Crystals of three elements: calculated mean nearest-neighbour distance and density

Here we gather the calculated mean nearest-neighbour distance and density of 9 crystals of three elements. Every value was obtained with PBEsol using the unnamed plane-wave code.

| crystal | mean nearest-neighbour distance (Å) | density (g/cm³) |
|---|---|---|
| YAuO3 (R32) | 2.18 | 8.1 |
| Hg5Se2S3 (R3m) | 2.56 | 7.8 |
| Cd2TeS (Pmmn) | 2.73 | 6.8 |
| Zr3HfSi8 (Pm) | 2.56 | 5.8 |
| In2PCl (R-3m) | 2.81 | 5.1 |
| Zn2CdS3 (P6_3mc) | 2.35 | 4.5 |
| Al8Co3Ni (Pm-3m) | 2.43 | 4.2 |
| Si6GeSn3 (R3m) | 2.45 | 4.1 |
| Si2GeSn (Fmm2) | 2.44 | 4.1 |

In this table, the density and the mean nearest-neighbour distance show no clear relation to each other.